### Computed values for crystals of two elements: maximum zone-centre phonon frequency without LO shift and mean nearest-neighbour distance

For 11 crystals of two elements, the maximum zone-centre phonon frequency without LO shift and mean nearest-neighbour distance were calculated with WC using GPAW 26.7.0, and the results are collected in the following table.

| crystal | max. phonon at Γ, no LO shift (cm⁻¹) | mean nearest-neighbour distance (Å) |
|---|---|---|
| BP (wurtzite) | 806.3 | 1.95 |
| InN (wurtzite) | 564.0 | 2.15 |
| SrCl2 (Pnnm) | 228.1 | 2.88 |
| MgMn (CsCl type) | 293.3 | 2.73 |
| CdO (zinc blende) | 334.1 | 2.19 |
| LaB6 (Pm-3m) | 1280.8 | 1.85 |
| SiC (wurtzite) | 824.1 | 1.89 |
| CaCl2 (Pnnm) | 246.2 | 2.72 |
| CoH (rock salt) | 731.6 | 1.83 |
| YCu (CsCl type) | 146.4 | 2.97 |
| YZn (CsCl type) | 148.3 | 3.05 |

In this set, YZn stands at the top in mean nearest-neighbour distance, with 3.05 Å, and CoH at the bottom, with 1.83 Å. In general, the mean nearest-neighbour distance is smaller where the maximum zone-centre phonon frequency without LO shift is higher, with some exceptions. Not every pair follows this rule. With 824.1 cm⁻¹ against 731.6 cm⁻¹, SiC has a higher maximum zone-centre phonon frequency without LO shift than CoH, but its mean nearest-neighbour distance is larger: 1.89 Å compared with 1.83 Å.